Calculated birefringence, density and mean nearest-neighbour distance of crystals of space group P3m1

Calculations with PBEsol, carried out in VASP, give the birefringence, density and mean nearest-neighbour distance of the 9 crystals of space group P3m1 listed below.

| crystal | birefringence, extraordinary less ordinary index | density (g/cm³) | mean nearest-neighbour distance (Å) |
|---|---|---|---|
| SiC5 | -0.02 | 3.39 | 1.5849 |
| LuYO3 | -0.04 | 8.02 | 2.2326 |
| Sc2AlGaN4 | 0.00 | 4.02 | 1.9622 |
| LaYO3 | -0.04 | 6.26 | 2.3082 |
| ZrHfTiPb3O9 | -0.08 | 8.84 | 2.0760 |
| Si5GeC6 | 0.05 | 3.72 | 1.8934 |
| LuAlO3 | -0.08 | 7.28 | 1.9318 |
| YAl2GaN4 | -0.11 | 4.51 | 1.9469 |
| LaYS3 | -0.01 | 4.49 | 2.7604 |

With 0.05, Si5GeC6 shows the highest birefringence of the set, whereas YAl2GaN4, at -0.11, shows the lowest birefringence. On the whole, a higher birefringence goes with a lower density in this table. LuYO3 and YAl2GaN4 run against this tendency: the birefringence of LuYO3 is higher (-0.04 against -0.11), yet its density is higher (8.02 g/cm³ against 4.51 g/cm³). Likewise, Sc2AlGaN4 has a higher birefringence than SiC5 (0.00 versus -0.02), while its density is higher, with 4.02 g/cm³ for Sc2AlGaN4 against 3.39 g/cm³ for SiC5. Taken on their own, the 4 crystals that contain oxygen give a mean birefringence of -0.06, against -0.02 for the rest.